We run MACE 0.3.16 with MACE-MPA-0 on 17 crystals of space group P4/mmm and report their calculated volume per atom, maximum zone-centre phonon frequency without LO shift and formation energy in the table.

| crystal | volume per atom (Å³) | max. phonon at Γ, no LO shift (cm⁻¹) | formation energy (eV/atom) |
|---|---|---|---|
| Sr2Zr3SnO9 | 14.74 | 767.7 | -3.041 |
| BaTi2SnO6 | 12.75 | 648.1 | -2.784 |
| Ba3ZrSn2O9 | 14.93 | 656.7 | -2.680 |
| CsHf2InO6 | 14.52 | 718.7 | -2.584 |
| Ca2ScBiO6 | 14.32 | 695.3 | -2.376 |
| HfGeO4 | 10.19 | 659.4 | -2.367 |
| KLuSn2O6 | 13.30 | 773.9 | -2.127 |
| Ti2AlAuO6 | 11.15 | 830.8 | -1.954 |
| YScN2 | 13.29 | 517.7 | -1.765 |
| ZrZnSeO2 | 18.66 | 550.4 | -1.749 |
| TiAlRh2 | 14.20 | 289.1 | -0.942 |
| Rh2Pb2O5 | 14.15 | 600.8 | -0.820 |
| NbAl5Co4 | 12.56 | 374.5 | -0.554 |
| TiAl2Cu | 14.60 | 339.4 | -0.377 |
| ZrZn2In | 18.45 | 196.7 | -0.297 |
| Ni4PtSi5 | 11.84 | 306.4 | -0.264 |
| CoRuMo2 | 13.99 | 184.1 | 0.073 |

- The maximum zone-centre phonon frequency without LO shift ranges from 184.1 cm⁻¹ for CoRuMo2 to 830.8 cm⁻¹ for Ti2AlAuO6.
- Crystals with a higher maximum zone-centre phonon frequency without LO shift mostly have a lower formation energy.
- An exception is Ti2AlAuO6, whose maximum zone-centre phonon frequency without LO shift of 830.8 cm⁻¹ is higher than that of BaTi2SnO6 (648.1 cm⁻¹), while its formation energy, -1.954 eV/atom, is higher than that of BaTi2SnO6, -2.784 eV/atom.